### Calculated distance to the site's neighbours, substitution energy and change in volume per atom for point defects in crystals that contain tin

For 11 point defects in crystals that contain tin, I give the distance to the site's neighbours, substitution energy and change in volume per atom below. These are calculated values, obtained with r2SCAN+D3(BJ) as implemented in the unnamed plane-wave code.

| crystal | crystal structure | defect | mean distance to neighbours (Å) | substitution energy (eV) | change in volume (%) |
|---|---|---|---|---|---|
| SnO | P4/nmm | Lu-doped, cell of 32 atoms | 2.1601 | -3.26 | -2.7 |
| WMo2SnTe8 | Pm | P-doped, cell of 24 atoms | 2.4383 | 0.38 | -1.4 |
| HfNbSnS6 | P3m1 | Ta-doped, cell of 36 atoms | 2.4710 | 2.06 | -1.4 |
| SnSe2 | CdI2 type | Ir-doped, cell of 27 atoms | 2.5004 | 0.21 | -3.9 |
| TiSnSe2S2 | P3m1 | Ta-doped, cell of 24 atoms | 2.5360 | 1.03 | -0.2 |
| ZrSnSe2S2 | P2/m | P-doped, cell of 24 atoms | 2.6042 | 2.05 | -1.7 |
| SnSeS | P3m1 | P-doped, cell of 27 atoms | 2.6059 | 2.19 | -2.2 |
| MgSnAsP | I2_12_12_1 | In-doped, cell of 40 atoms | 2.6097 | 1.64 | 1.1 |
| HfSn3SeS7 | R3m | Sb-doped, cell of 48 atoms | 2.6172 | 0.95 | 0.1 |
| MgSnAs2 | R3m | Te-doped, cell of 28 atoms | 2.7768 | -0.32 | 2.5 |
| CdSn2O3 | C2/m | Cl-doped, cell of 36 atoms | 2.8297 | 2.34 | 3.6 |

On the whole, the change in volume per atom follows the distance to the site's neighbours: a larger distance to the site's neighbours mostly comes with a larger change in volume per atom. P-doped SnSeS and P-doped WMo2SnTe8 do not fit the tendency. With 2.6059 Å against 2.4383 Å, P-doped SnSeS has the larger distance to the site's neighbours, while its change in volume per atom of -2.2 % is smaller than the -1.4 % of P-doped WMo2SnTe8. The distance to the site's neighbours hardly differs between P-doped SnSeS (2.6059 Å) and In-doped MgSnAsP (2.6097 Å), while the change in volume per atom does, at -2.2 % against 1.1 %.

The defects carry no charge, and atoms are exchanged with the pure elements in the energies given.